### Table of volume per atom and density for crystals of space group P4/mmm

The following table contains the volume per atom and density of 11 crystals of space group P4/mmm. These values were obtained by calculation with PBE, run in the unnamed code. The column of mean atomic mass followed from the formula alone and was not part of the calculated results.

| crystal | volume per atom (Å³) | density (g/cm³) | mean atomic mass (u) |
|---|---|---|---|
| Bi4C | 28.2 | 10.0 | 170 |
| PtTeSe3 | 27.8 | 6.7 | 112 |
| Ge5S | 25.9 | 4.2 | 66 |
| HfBe2Si2 | 25.5 | 3.3 | 51 |
| Cd3SeS2 | 23.8 | 5.6 | 80 |
| ZrF2 | 17.9 | 4.0 | 43 |
| TiCo3 | 12.1 | 7.7 | 56 |
| AlBN | 11.9 | 2.4 | 17 |
| Ta5AlN6 | 10.5 | 13.4 | 85 |
| Ti3AlN4 | 9.4 | 5.0 | 28 |
| AlBO2 | 9.1 | 3.2 | 17 |

- The table showed a tendency for the mean atomic mass to be higher in crystals where the volume per atom was larger.
- This tendency did not hold for HfBe2Si2 and Ta5AlN6. Although HfBe2Si2 had the larger volume per atom (25.5 Å³ against 10.5 Å³), its mean atomic mass of 51 u was lower than the 85 u of Ta5AlN6.
- Of the crystals in the table, Bi4C had the largest volume per atom, at 28.2 Å³, and AlBO2 the smallest, at 9.1 Å³.